**Table of band gap and effective hole mass for crystals that contain magnesium**

Values of band gap and effective hole mass are given for 8 crystals that contain magnesium. They were obtained from LDA calculations run in Quantum ESPRESSO. Structures: relaxed with PBE prior to these calculations.

```
crystal,structure,band gap (eV),hole mass (mₑ)
Mg2TiSiO6,R3,3.3,1.623
Mg4NbInO8,I-4,2.5,3.587
MgZnCdS3,P3m1,1.4,0.433
MgZn2CdTe4,Cm,0.9,0.181
MgZn2CdO4,P3m1,0.5,0.596
MgSiO3,R3c,5.1,1.786
CaMgTe4,P2_1/c,1.3,0.526
BaMgTe4,P2_1/c,0.9,0.423
```

No crystal in the table exceeds MgSiO3 in band gap (5.1 eV), and none falls below MgZn2CdO4 (0.5 eV). Crystals with a larger band gap tend to have a larger effective hole mass. Counter to this, MgZnCdS3 combines a larger band gap than MgZn2CdO4 (1.4 eV against 0.5 eV) with a smaller effective hole mass (0.433 mₑ against 0.596 mₑ). Crystals that contain oxygen (4 in the table) average 2.8 eV in band gap, against 1.1 eV for the others.